### Crystals that contain ruthenium: calculated c-axis product of resistivity and mean free path and basal-plane Drude plasma energy

For 13 crystals that contain ruthenium, we calculated the c-axis product of resistivity and mean free path and basal-plane Drude plasma energy with r2SCAN, using the unnamed code. The results are given below. The column of mean atomic mass is determined by the formula, not by the calculations.

| crystal | structure | c-axis product of resistivity and mean free path (×10⁻¹⁶ Ω m²) | mean atomic mass (u) | basal-plane Drude plasma energy (eV) |
|---|---|---|---|---|
| Al2CoRu | P4/mmm | 13.7 | 53.5 | 5.65 |
| AlRu | CsCl type | 5.6 | 64.0 | 8.02 |
| Al2RhRu | P4/mmm | 11.8 | 64.5 | 6.00 |
| LaRu2Si2 | I4/mmm | 10.3 | 79.4 | 3.36 |
| HfRu2Si2 | I4/mmm | 10.1 | 87.4 | 4.62 |
| NiRu5 | P-6m2 | 7.0 | 94.0 | 7.64 |
| LaRu2Ge2 | I4/mmm | 10.4 | 97.3 | 3.20 |
| BaRu2As2 | I4/mmm | 38.1 | 97.9 | 3.26 |
| AgRu | R-3m | 6.5 | 104.5 | 7.89 |
| NbPtRu2 | P4/mmm | 9.7 | 122.5 | 6.35 |
| Ru2W | I4/mmm | 6.4 | 128.7 | 7.92 |
| IrRu | P4/nmm | 4.9 | 146.6 | 9.94 |
| Ta3Ru2W | P4/mmm | 28.4 | 154.8 | 4.30 |

The c-axis product of resistivity and mean free path mostly decreases as the basal-plane Drude plasma energy increases. The trend does not hold for Al2CoRu and LaRu2Si2. Although the basal-plane Drude plasma energy of Al2CoRu is higher (5.65 eV compared with 3.36 eV), its c-axis product of resistivity and mean free path is larger, at 13.7 ×10⁻¹⁶ Ω m² against 10.3 ×10⁻¹⁶ Ω m².